All minimum optical phonon frequency and density values for the 7 crystals of space group I-4m2 below were calculated in SIESTA at the PBE level.

| crystal | min. optical phonon at Γ (cm⁻¹) | density (g/cm³) |
|---|---|---|
| GeSb2Se4 | -136 | 5.43 |
| Au2PdPbO4 | 33 | 10.97 |
| ZnPb2Se2S | -35 | 5.51 |
| Cd2HgSe3 | 23 | 6.19 |
| Cd2HgS3 | 31 | 5.58 |
| CdHg4Te5 | 22 | 7.24 |
| In3Sb2As | 38 | 5.34 |

No evident connection between the minimum optical phonon frequency and the density emerges from these data. Of all the crystals in the table, Au2PdPbO4 shows the highest density (10.97 g/cm³) and In3Sb2As the lowest (5.34 g/cm³). As is customary, imaginary phonon frequencies appear in the table as negative numbers, and each of them signals that the structure cannot be stable as it stands.